Listed below are 10 crystals of space group P-1 together with their longitudinal speed of sound, transverse speed of sound and volume per atom, as calculated with SevenNet-0 using SevenNet 0.13.0.

```
crystal,longitudinal speed of sound (km/s),transverse speed of sound (km/s),volume per atom (Å³)
Si2GeSnO8,8.526,4.874,9.480
Sc8AlGaN10,8.842,4.928,11.017
ZnGe2O5,5.471,3.034,11.088
KLi4TaO5,5.222,3.042,11.328
Mg4Zn2CoNiF16,5.875,3.060,11.662
ZrHfSn2O8,6.498,3.471,12.850
VBi2SbO8,4.825,2.677,13.421
La2C2BrN4Cl,4.799,2.422,16.762
CaCuAuSn2,2.994,1.113,23.275
Ta4S5O5,3.505,1.729,23.485
```

For most pairs of crystals, the one with the larger volume per atom has the lower longitudinal speed of sound. One counterexample is ZrHfSn2O8, whose volume per atom of 12.850 Å³ is larger than that of ZnGe2O5 (11.088 Å³). Its longitudinal speed of sound of 6.498 km/s is nevertheless higher than the 5.471 km/s found for ZnGe2O5. The largest volume per atom in the table belongs to Ta4S5O5 (23.485 Å³), the smallest to Si2GeSnO8 (9.480 Å³). The longitudinal speed of sound of Sc8AlGaN10 is 8.842 km/s and that of ZnGe2O5 is 5.471 km/s, a clear difference, even though their volume per atom is nearly equal at 11.017 Å³ and 11.088 Å³.